# Iridium-doped crystals compared by maximum atomic spin moment and gap between filled and empty levels

These 10 iridium-doped crystals are listed with their maximum atomic spin moment and gap between filled and empty levels, which we calculated with PBEsol in the unnamed plane-wave code.

```
crystal  crystal structure                      defect  max. spin moment of an atom (μB)  gap between filled and empty levels (eV)
SiO2                P3_221  Ir-doped, cell of 27 atoms                             0.429                                      0.48
HfO2              P4_2/nmc  Ir-doped, cell of 24 atoms                             0.534                                      0.47
ZnS               wurtzite  Ir-doped, cell of 36 atoms                             1.322                                      0.39
Si3N4               P6_3/m  Ir-doped, cell of 42 atoms                             0.353                                      0.36
SrRu2O6              P-31m  Ir-doped, cell of 27 atoms                             0.963                                      0.08
PbTiO3                P4mm  Ir-doped, cell of 40 atoms                             0.524                                      0.00
CdS            zinc blende  Ir-doped, cell of 32 atoms                             1.309                                      0.00
SnO2              P4_2/mnm  Ir-doped, cell of 24 atoms                             0.523                                      0.00
LiNbO3                 R3c  Ir-doped, cell of 40 atoms                             0.865                                      0.00
TaInO4                P2/c  Ir-doped, cell of 24 atoms                             0.850                                      0.00
```

There is no clear pattern between gap between filled and empty levels and maximum atomic spin moment across these crystals.